## Calculated minimum direct gap and effective hole mass of crystals that contain lead

For a first look at crystals that contain lead, the table shows the minimum direct gap and effective hole mass of 15 of them, as calculated with r2SCAN in VASP. Before these calculations, the crystal structures had been relaxed with a different method, PBEsol. The mean atomic mass is worked out from the formula, not from the calculations. These results don't tell us which crystals can be made in practice. Some of the crystals here exist only on paper.

\begin{tabular}{lrrr}
\hline
crystal & minimum direct gap (eV) & hole mass (mₑ) & mean atomic mass (u) \\
\hline
Cd2Pb3SeS4 (R3m) & 0.95 & 0.32 & 105.4 \\
CdPbSe2 (Pmn2\_1) & 1.33 & 0.36 & 119.4 \\
SnPbBi2O6 (R32) & 1.09 & 0.37 & 84.0 \\
ZrTiPb2O6 (P4/mmm) & 1.99 & 0.46 & 64.9 \\
HfTiPb2O6 (P4mm) & 3.33 & 0.54 & 73.7 \\
TaPb2BiO6 (Amm2) & 2.11 & 0.63 & 90.0 \\
Ta2PbO6 (P-31m) & 3.47 & 0.65 & 73.9 \\
ZrSnPb2O6 (Pmm2) & 3.03 & 0.65 & 72.0 \\
ZrTiPb2O6 (I4/m) & 2.63 & 0.67 & 64.9 \\
ZrPb4O6 (R-3c) & 1.88 & 0.85 & 92.4 \\
Ag2PbS2 (P-3m1) & 0.65 & 0.96 & 97.4 \\
MoPbO4 (I4\_1/a) & 3.00 & 1.30 & 61.2 \\
GePbB2O6 (R-3) & 4.90 & 1.67 & 39.7 \\
SnPbB2O6 (R-3) & 4.54 & 1.88 & 44.4 \\
Y2SnPbO6 (R32) & 1.57 & 2.80 & 60.0 \\
\hline
\end{tabular}

As a general tendency, the mean atomic mass is lower where the effective hole mass is larger. Ag2PbS2 and ZrTiPb2O6 (P4/mmm) go against this. With 0.96 mₑ, Ag2PbS2 has the larger effective hole mass (for ZrTiPb2O6 (P4/mmm) it is 0.46 mₑ), but the mean atomic mass of Ag2PbS2, 97.4 u, is higher than that of ZrTiPb2O6 (P4/mmm), 64.9 u. ZrPb4O6 and HfTiPb2O6 are another exception: ZrPb4O6 has the larger effective hole mass (0.85 mₑ against 0.54 mₑ), yet its mean atomic mass is higher than that of HfTiPb2O6 (92.4 u against 73.7 u). Of all the crystals in the table, Y2SnPbO6 has the largest effective hole mass, 2.80 mₑ, and Cd2Pb3SeS4 has the smallest, 0.32 mₑ. Averaged over the 4 crystals that contain tin, the effective hole mass is 1.42 mₑ. Over all the others, it is 0.76 mₑ.